## Sulfur-doped crystals: substitution energy and distance to the site's neighbours

This entry records substitution energy and distance to the site's neighbours for 11 sulfur-doped crystals. None of the values are measured: each comes from a PET-OMAD-S calculation in UPET.

| crystal | crystal structure | defect | substitution energy (eV) | mean distance to neighbours (Å) |
|---|---|---|---|---|
| NiTeSe | P3m1 | S-doped, cell of 27 atoms | −0.2 | 2.24 |
| Al2PN | R3m | S-doped, cell of 28 atoms | −1.2 | 2.30 |
| WMoN2 | P6_3/mmc | S-doped, cell of 32 atoms | 1.9 | 2.32 |
| Al4GaAsP4 | Cm | S-doped, cell of 30 atoms | −0.7 | 2.43 |
| Al5AsP4 | R3m | S-doped, cell of 40 atoms | −1.1 | 2.43 |
| PtTeSe | Cm | S-doped, cell of 27 atoms | 0.1 | 2.44 |
| Hf2CN | C2 | S-doped, cell of 36 atoms | 0.6 | 2.45 |
| SiGe | I-4m2 | S-doped, −0.8% biaxial strain in the (001) plane, cell of 30 atoms | 1.1 | 2.46 |
| PdPtTe4 | P-3m1 | S-doped, cell of 24 atoms | 0.3 | 2.48 |
| MgZrSb2 | R-3m | S-doped, cell of 28 atoms | −1.8 | 2.71 |
| Ca2AsCl | P3m1 | S-doped, cell of 36 atoms | 1.2 | 2.75 |

For distance to the site's neighbours, the extremes are S-doped Ca2AsCl at 2.75 Å and S-doped NiTeSe at 2.24 Å, the former being the largest and the latter the smallest in the set. As far as this table goes, knowing the substitution energy of a crystal tells one little about its distance to the site's neighbours. For the defect energies, atoms are exchanged with the pure elements, and the defects carry no charge.